### The lattice parameter a, Fermi velocity and density of states near the Fermi level of crystals of space group P-3m1 that contain phosphorus

For 6 crystals of space group P-3m1 that contain phosphorus, the following table gives the lattice parameter a, Fermi velocity and density of states near the Fermi level as calculated with rev-vdW-DF2 in Quantum ESPRESSO.

```
crystal  a (Å)  mean Fermi velocity (×10⁵ m/s)  DOS within 0.2 eV of the Fermi level (states/eV per atom)
B2PN      2.64                             9.7                                                        0.3
Al2PN     3.00                             9.7                                                        0.3
Ga2PN     3.12                             8.8                                                        0.3
P         3.30                             6.7                                                        0.2
PbP       3.40                             7.3                                                        0.6
In2PN     3.43                             6.7                                                        0.4
```

The table shows a general tendency for the lattice parameter a to decrease as the Fermi velocity increases, although not in every case. PbP and P go against this tendency: PbP has the higher Fermi velocity (7.3 ×10⁵ m/s against 6.7 ×10⁵ m/s), yet its lattice parameter a is larger (3.40 Å against 3.30 Å). The series B2PN 2.64 Å, Al2PN 3.00 Å, Ga2PN 3.12 Å, In2PN 3.43 Å differs only in one element, taken from successive rows of one group, and the lattice parameter a rises throughout.